The following table gives 12 crystals of four elements together with their minimum direct gaps, as obtained from LDA calculations run in GPAW with local orbitals. Keep in mind that a different method, rev-vdW-DF2, was used to relax the crystal structures before these calculations were done. Do not mistake the mean atomic mass for a computed property, because it comes straight from the formula of each crystal.

\begin{tabular}{lrrr}
\hline
crystal & structure & minimum direct gap (eV) & mean atomic mass (u) \\
\hline
CdGeSb2Te5 & P3m1 & 0.347 & 118.5 \\
InAgBrCl & Amm2 & 1.679 & 84.5 \\
Ge2Sn2TeSe3 & Pm & 0.554 & 93.4 \\
InGe2SbSe5 & P3m1 & 0.501 & 86.3 \\
Al2InTlBr8 & P-1 & 2.186 & 84.4 \\
Sn8Te2Se5S & Pm & 0.739 & 102.0 \\
GeBiSb3Te7 & P3m1 & 0.184 & 128.3 \\
ScGe2SbSe5 & P3m1 & 0.647 & 78.5 \\
GeBi2Sb2Te7 & P-3m1 & 0.255 & 135.6 \\
MgCdGe2O4 & P4mm & 0.918 & 43.2 \\
Pb8Te2Se5S & Pm & 0.277 & 146.2 \\
Ge2Pb2TeSe3 & Pm & 0.557 & 115.5 \\
\hline
\end{tabular}

At one end of the range is Al2InTlBr8, whose minimum direct gap is largest in the table at 2.186 eV, and at the other end is GeBiSb3Te7, whose minimum direct gap is smallest, at 0.184 eV. Crystals with a larger minimum direct gap tend to have a lower mean atomic mass, although the trend is not strict. Look at InAgBrCl and ScGe2SbSe5 to see that the rule is not strict: InAgBrCl has a larger minimum direct gap (1.679 eV against 0.647 eV), but a higher mean atomic mass (84.5 u against 78.5 u). Comparing Al2InTlBr8 with MgCdGe2O4 gives another counterexample. The minimum direct gap of Al2InTlBr8, at 2.186 eV, is larger than the 0.918 eV of MgCdGe2O4, whereas its mean atomic mass, at 84.4 u, is higher than the 43.2 u found for MgCdGe2O4. The mean minimum direct gap is 1.455 eV for the 3 crystals that contain indium and 0.498 eV for all other crystals in the table.